Computed gap between filled and empty levels and maximum atomic spin moment of hydrogen interstitials

We calculated gap between filled and empty levels and maximum atomic spin moment for 13 hydrogen interstitials. The method was PBEsol and the program was GPAW. The results are collected in the table below.

```
crystal,crystal structure,defect,gap between filled and empty levels (eV),max. spin moment of an atom (μB)
GeNi2O4,spinel,"H interstitial, cell of 29 atoms",0.000,1.54
LiHS,Ama2,"H interstitial, cell of 49 atoms",0.000,0.32
CsRb3H4,Pm-3m,"H interstitial, cell of 33 atoms",0.041,0.03
MnSe,rock salt,"H interstitial, cell of 29 atoms",0.150,3.97
TaCu3S4,P-43m,"H interstitial, cell of 33 atoms",0.226,0.31
Ti2SnO6,C2,"H interstitial, cell of 37 atoms",0.450,0.24
RbH,rock salt,"H interstitial, cell of 33 atoms",0.482,0.03
ScAsO4,I4_1/amd,"H interstitial, cell of 37 atoms",0.499,0.20
SrSe,I4/mmm,"H interstitial, +3% biaxial strain in the (001) plane, cell of 33 atoms",0.517,0.13
MgZnSe2,P3m1,"H interstitial, cell of 37 atoms",0.591,0.16
Na3Cr3GeO8,P2/m,"H interstitial, cell of 31 atoms",0.674,2.98
K2PtF6,P-3m1,"H interstitial, cell of 28 atoms",0.938,0.65
RbF,rock salt,"H interstitial, cell of 33 atoms",2.792,0.25
```

It helps to look at a subset. Among the crystals, 3 contain rubidium. Their mean gap between filled and empty levels is 1.105 eV, against 0.404 eV for the remaining ones. The gap between filled and empty levels and the maximum atomic spin moment show no clear relation in this table.